Maximum atomic spin moment, density and mean nearest-neighbour distance of crystals of space group R-3m

Calculations with PBE in SIESTA 5.4.2 give the maximum atomic spin moment, density and mean nearest-neighbour distance of the 8 crystals of space group R-3m listed in the table below. One column stands apart: the mean atomic mass is fixed by the formula and is not a result of the calculations.

| crystal | max. spin moment of an atom (μB) | density (g/cm³) | mean nearest-neighbour distance (Å) | mean atomic mass (u) |
|---|---|---|---|---|
| Ni2SO | 0.832 | 6.144 | 2.205 | 41 |
| NiO | 1.375 | 6.725 | 2.097 | 37 |
| CoIr | 1.619 | 16.103 | 2.604 | 126 |
| MnMo3 | 1.798 | 9.578 | 2.672 | 86 |
| CoPd | 1.924 | 10.260 | 2.652 | 83 |
| FeNi | 2.594 | 8.430 | 2.513 | 57 |
| NaCrS2 | 2.933 | 3.180 | 2.545 | 35 |
| Fe2SO | 3.116 | 5.567 | 2.246 | 40 |

Of all the crystals in the table, MnMo3 has the largest mean nearest-neighbour distance, 2.672 Å, and NiO the smallest, 2.097 Å. Crystals with a higher mean atomic mass tend to have a larger mean nearest-neighbour distance as well, though the rule is not without exceptions. Compare Ni2SO with NaCrS2. The mean atomic mass is 41 u for Ni2SO and 35 u for NaCrS2, so that of Ni2SO is higher. Even so, the mean nearest-neighbour distance of Ni2SO, 2.205 Å, is smaller than that of NaCrS2, 2.545 Å.